**Calculated formation energy and density of crystals of space group C2/c**

Calculated values (PET-MAD-S 1.6, UPET 0.3.1) of the formation energy and density are tabulated for 12 crystals of space group C2/c. The mean atomic mass requires no calculation beyond the formula.

```json
[
  {"crystal": "BaS2", "formation energy (eV/atom)": -1.729, "density (g/cm³)": 3.7, "mean atomic mass (u)": 67.2},
  {"crystal": "Sc3InN4", "formation energy (eV/atom)": -1.647, "density (g/cm³)": 5.4, "mean atomic mass (u)": 38.2},
  {"crystal": "TiNb2N3", "formation energy (eV/atom)": -1.435, "density (g/cm³)": 7.4, "mean atomic mass (u)": 45.9},
  {"crystal": "RbReN2F2", "formation energy (eV/atom)": -1.275, "density (g/cm³)": 5.4, "mean atomic mass (u)": 56.3},
  {"crystal": "ScAlGaN3", "formation energy (eV/atom)": -1.245, "density (g/cm³)": 5.3, "mean atomic mass (u)": 30.6},
  {"crystal": "ScInN2", "formation energy (eV/atom)": -1.063, "density (g/cm³)": 6.5, "mean atomic mass (u)": 46.9},
  {"crystal": "ZrTa2C3", "formation energy (eV/atom)": -0.849, "density (g/cm³)": 11.6, "mean atomic mass (u)": 81.5},
  {"crystal": "HfTaVC3", "formation energy (eV/atom)": -0.786, "density (g/cm³)": 11.4, "mean atomic mass (u)": 74.4},
  {"crystal": "Cd2As3I", "formation energy (eV/atom)": -0.336, "density (g/cm³)": 5.9, "mean atomic mass (u)": 96.1},
  {"crystal": "SiGe2", "formation energy (eV/atom)": 0.001, "density (g/cm³)": 4.4, "mean atomic mass (u)": 57.8},
  {"crystal": "Ru2Mo", "formation energy (eV/atom)": 0.005, "density (g/cm³)": 11.6, "mean atomic mass (u)": 99.4},
  {"crystal": "PtRu2", "formation energy (eV/atom)": 0.011, "density (g/cm³)": 15.7, "mean atomic mass (u)": 132.4}
]
```

The mean atomic mass and the formation energy tend to increase together. BaS2 and ScAlGaN3 run against this. BaS2 has the higher mean atomic mass (67.2 u against 30.6 u), but its formation energy, -1.729 eV/atom, is lower than the -1.245 eV/atom of ScAlGaN3. PtRu2 has the highest formation energy (0.011 eV/atom) and BaS2 the lowest formation energy (-1.729 eV/atom).